# Crystals that contain hafnium, with calculated density and mean nearest-neighbour distance

The following 7 crystals that contain hafnium were calculated with HSEsol in the unnamed plane-wave code, and the table reports their density and mean nearest-neighbour distance. The mean atomic mass column follows from the formula of each crystal and is included for reference.

| crystal | density (g/cm³) | mean nearest-neighbour distance (Å) | mean atomic mass (u) |
|---|---|---|---|
| HfTiO4 (P2_12_12_1) | 6.9 | 1.944 | 48 |
| HfTaVC3 (Imm2) | 11.7 | 2.162 | 74 |
| HfTa2NbN4 (Pmm2) | 13.3 | 2.202 | 86 |
| Hf4CN2 (I-4m2) | 13.5 | 2.221 | 108 |
| Hf2N (CdI2 type) | 13.5 | 2.241 | 124 |
| Hf2AlSi2 (Immm) | 8.9 | 2.543 | 88 |
| HfZn3Al2Ga (C2/m) | 6.7 | 2.749 | 71 |

- Although their densities are almost equal, at 13.3 g/cm³ and 13.5 g/cm³, HfTa2NbN4 and Hf2N differ markedly in mean atomic mass: 86 u against 124 u.
- In general, the mean atomic mass rises with the density, though not in every case.
- One departure concerns HfTiO4 and HfZn3Al2Ga. The density is 6.9 g/cm³ for HfTiO4 and 6.7 g/cm³ for HfZn3Al2Ga, while the mean atomic mass is 48 u and 71 u respectively, so the mean atomic mass of HfTiO4 is lower despite the higher density.
- Although the atoms of HfZn3Al2Ga are heavier, HfZn3Al2Ga is the less dense of the two because they take up more room, with a volume per atom of 17.700 Å³ against 11.579 Å³ for HfTiO4. Density is the mean atomic mass divided by the volume per atom, so the larger volume accounts for the difference.
- The 3 crystals that contain nitrogen have a mean density of 13.4 g/cm³, compared with 8.6 g/cm³ for the others.